### A table of band gap, maximum zone-centre phonon frequency without LO shift and minimum optical phonon frequency for crystals of space group C2

The band gap, maximum zone-centre phonon frequency without LO shift and minimum optical phonon frequency of 18 crystals of space group C2 fill the table below. None of these numbers is measured. The unnamed code computes them all with PBEsol.

| crystal | band gap (eV) | max. phonon at Γ, no LO shift (cm⁻¹) | min. optical phonon at Γ (cm⁻¹) |
|---|---|---|---|
| AlGa2In3Sb6 | 0.00 | 291.6 | 43 |
| ZrTiSi3Ge | 0.00 | 400.1 | 133 |
| HfTiGa2As2 | 0.00 | 264.9 | 79 |
| Si5C7 | 0.00 | 961.0 | 256 |
| HfTiSi3Ge | 0.00 | 389.0 | 128 |
| Ag5Sn | 0.00 | 167.3 | 70 |
| In2Ag2TeSe3 | 0.00 | 200.0 | 27 |
| Si5Ge6Pb | 0.31 | 400.5 | 56 |
| Si5Ge7 | 0.44 | 460.1 | 81 |
| SiSn3O8 | 1.31 | 855.8 | 66 |
| Be2Cd2Te3Se | 1.54 | 478.2 | 49 |
| InPSe2S2 | 1.62 | 532.3 | 50 |
| NaCuH2O2 | 1.95 | 3433.3 | 21 |
| CsCuH2O2 | 2.34 | 3587.9 | -125 |
| Si3Ge3N8 | 2.91 | 911.0 | 178 |
| LuInSi2O7 | 3.50 | 1084.2 | 96 |
| B3BiO6 | 3.91 | 1461.7 | 122 |
| LaYTa2O8 | 3.99 | 795.8 | 110 |

The mean band gap reaches 2.83 eV in the 6 crystals that contain oxygen and 0.57 eV in the remaining crystals. Where the band gap is larger, the maximum zone-centre phonon frequency without LO shift tends to be higher too. With a band gap of 0.44 eV, Si5Ge7 outranks Si5C7 at 0.00 eV. Its maximum zone-centre phonon frequency without LO shift, however, comes out lower: 460.1 cm⁻¹ for Si5Ge7 against 961.0 cm⁻¹ for Si5C7. Readers should treat any negative entry in the phonon table as an imaginary frequency. Its presence means that this arrangement of atoms is not a stable one.